With r2SCAN+rVV10 in the unnamed code, the net spin moments per atom were calculated for 11 crystals of two elements. The results are listed in the table. Unlike the other columns, the mean atomic mass is taken from the formula. No calculation is needed for it.

| crystal | structure | net moment per atom (μB) | mean atomic mass (u) |
|---|---|---|---|
| CrF2 | P2_1/c | 1.333 | 30.00 |
| FeTe | P4/nmm | 1.261 | 91.72 |
| MnAl | CsCl type | 1.605 | 40.96 |
| NiCl2 | R-3m | 0.667 | 43.20 |
| Fe7Cu | Fm-3m | 2.417 | 56.81 |
| MnRu | CsCl type | 1.566 | 78.00 |
| NiPt3 | Cu3Au type | 0.456 | 160.98 |
| CrCl3 | P3_212 | 0.750 | 39.59 |
| Co4W | I4/m | 1.059 | 83.91 |
| Co2Mo | cubic Laves | 1.341 | 71.27 |
| MnCl3 | P3_212 | 1.000 | 40.32 |

At the top of the range in net spin moment per atom stands Fe7Cu, with 2.417 μB. At the bottom stands NiPt3, with 0.456 μB. A clear link between mean atomic mass and net spin moment per atom is not seen here. Averaged over the 3 crystals that contain chlorine, the net spin moment per atom is 0.806 μB. Averaged over the others, it is 1.380 μB.